**The estimated Vickers hardness and bulk modulus of crystals that contain aluminium from calculation**

Here we turn to 9 crystals that contain aluminium. Their estimated Vickers hardness and bulk modulus, as listed in the table, come from calculations with SevenNet-0 performed in SevenNet.

```
crystal	estimated Vickers hardness (GPa)	bulk modulus (GPa)
Al2In3As2P3 (Cm)	4.09	61.2
Al2GaInSb4 (I-42m)	2.20	42.9
AlGaSbAs (R3m)	3.04	49.1
Al2Ga3Sb2As3 (I-4m2)	3.05	50.4
AlIn5P6 (Cm)	4.40	59.4
AlGaInN3 (Cm)	12.31	165.3
Al3GaSbAs2P (Pm)	4.14	64.6
Al8SbP7 (Cm)	4.94	81.9
Al2Ga4As3P3 (Cm)	4.67	71.3
```

Where the estimated Vickers hardness is higher, the bulk modulus is usually higher too. The tendency is not without exceptions. Thus AlIn5P6 has a higher estimated Vickers hardness than Al2In3As2P3 (4.40 GPa against 4.09 GPa), yet its bulk modulus is lower: 59.4 GPa compared with 61.2 GPa.